The change in volume per atom and distance to the site's neighbours of point defects in crystals that contain antimony

Calculations with CHGNet 0.3.0, carried out in the chgnet package, give the change in volume per atom and distance to the site's neighbours of the 11 point defects in crystals that contain antimony listed below.

```
crystal,crystal structure,defect,change in volume (%),mean distance to neighbours (Å)
LaFe4Sb12,Im-3,25% Co,-0.33,2.5638
AlGa3SbP3,P3m1,"Mg-doped, cell of 32 atoms",1.05,2.5826
GaIn7Sb8,P-4m2,12.5% Ge,-2.82,2.6112
Ga3Sb2As,I-4m2,20% Se,0.43,2.6527
GaSb,zinc blende,25% Ge,-0.23,2.6662
In5SbAs4,I-4m2,20% Sn,1.08,2.7049
Al2In2Sb2AsP,Pmm2,25% Sn,3.72,2.7174
ScAlSb2,R3m,"Mg-doped, cell of 28 atoms",-0.30,2.8350
PtSb2,Pa-3,12.5% Bi,1.51,2.8635
Ga5Sb2As2P,Imm2,20% Pb,6.15,2.9799
In6Sb5P,P-3m1,6.67% Sn,1.15,3.1377
```

Where the distance to the site's neighbours is larger, the change in volume per atom is mostly larger too. Mg-doped ScAlSb2 and Mg-doped AlGa3SbP3 run against this tendency: the distance to the site's neighbours of Mg-doped ScAlSb2 is larger (2.8350 Å against 2.5826 Å), yet its change in volume per atom is smaller (−0.30 % against 1.05 %). Among these crystals, the largest distance to the site's neighbours belongs to In6Sb5P with 6.67% Sn (3.1377 Å) and the smallest distance to the site's neighbours to LaFe4Sb12 with 25% Co (2.5638 Å). A mean distance to the site's neighbours of 2.8544 Å is found for the 4 crystals that contain phosphorus, compared with 2.6996 Å for the others.